A survey of change in volume per atom and distance to the site's neighbours in point defects in crystals that contain selenium

Below, 11 point defects in crystals that contain selenium are compared by their change in volume per atom and distance to the site's neighbours, each calculated with rVV10 as implemented in the unnamed code.

```
crystal     crystal structure                      defect  change in volume (%)  mean distance to neighbours (Å)
ZrSn3Se8                 P2/m  In-doped, cell of 36 atoms                -0.507                             2.81
MoSe2                P6_3/mmc                      25% La                 9.010                             2.97
Ga3InTeSe3               P3m1  Bi-doped, cell of 32 atoms                 0.004                             2.79
SnSe2               CdI2 type  Lu-doped, cell of 27 atoms                -0.349                             2.83
Ge8Se7S                    Pm   I-doped, cell of 32 atoms                 1.085                             3.05
AlSe                   P6_3mc  As-doped, cell of 48 atoms                -0.309                             2.43
HfSe2               CdI2 type  Pb-doped, cell of 27 atoms                 0.649                             2.91
Zr2Sn2SeS7               P3m1                    3.57% Br                 0.501                             2.85
WSe2                 P6_3/mmc   C-doped, cell of 24 atoms                -0.889                             2.04
TiMoSe2S2                P3m1  Cl-doped, cell of 24 atoms                 0.264                             2.55
Ga8Se5S3                 P3m1  Zn-doped, cell of 48 atoms                -0.664                             2.42
```

Among these crystals, MoSe2 with 25% La has the largest change in volume per atom at 9.010 %, while C-doped WSe2 has the smallest at -0.889 %. Broadly, crystals with a larger change in volume per atom also tend to have a larger distance to the site's neighbours. Cl-doped TiMoSe2S2 does not fit this tendency: its change in volume per atom is larger than that of Lu-doped SnSe2 (0.264 % against -0.349 %), yet its distance to the site's neighbours is smaller (2.55 Å against 2.83 Å).